# A table of films with (11-20) faces with their minimum direct gap, ionisation energy and electron affinity

Calculations with HSE06@PBE in GPAW 26.7.0 supply the minimum direct gap, ionisation energy and electron affinity of 10 films with (11-20) faces, and these values make up the table below. The crystal structures used here had previously been relaxed with PBEsol.

| crystal | crystal structure | film | minimum direct gap (eV) | ionisation energy (eV) | electron affinity (eV) |
|---|---|---|---|---|---|
| Al2SbAs(11-20) | P3m1 | 8.4 Å | 1.90 | 5.4 | 3.579 |
| NaTlF2(11-20) | R-3m | 3.5 Å | 5.26 | 6.9 | 1.626 |
| SiC(11-20) | wurtzite | 4.6 Å, H-capped | 4.73 | 6.2 | 1.468 |
| LiAlO2(11-20) | R-3m | 5.6 Å | 5.14 | 7.2 | 2.093 |
| AlIn2Sb3(11-20) | P3m1 | 9.1 Å | 1.58 | 5.0 | 3.697 |
| Si3Ge(11-20) | P3m1 | 5.8 Å, H-capped | 3.16 | 5.6 | 2.711 |
| ZnHgSeS(11-20) | R3m | 8.1 Å | 2.11 | 6.3 | 4.225 |
| AlN(11-20) | wurtzite | 9.3 Å | 4.29 | 6.8 | 2.482 |
| CaSb2O6(11-20) | P-31m | 5.3 Å | 3.60 | 8.6 | 5.050 |
| Ca2NCl(11-20) | R-3m | 9.0 Å | 2.04 | 3.6 | 1.562 |

A higher ionisation energy is generally accompanied by a larger minimum direct gap in this table. The tendency does not hold in every case. Compare CaSb2O6(11-20) and NaTlF2(11-20): the former has the higher ionisation energy (8.6 eV against 6.9 eV), but its minimum direct gap is smaller (3.60 eV against 5.26 eV). The mean minimum direct gap is 2.36 eV among the 3 crystals that contain antimony and 3.82 eV among the rest.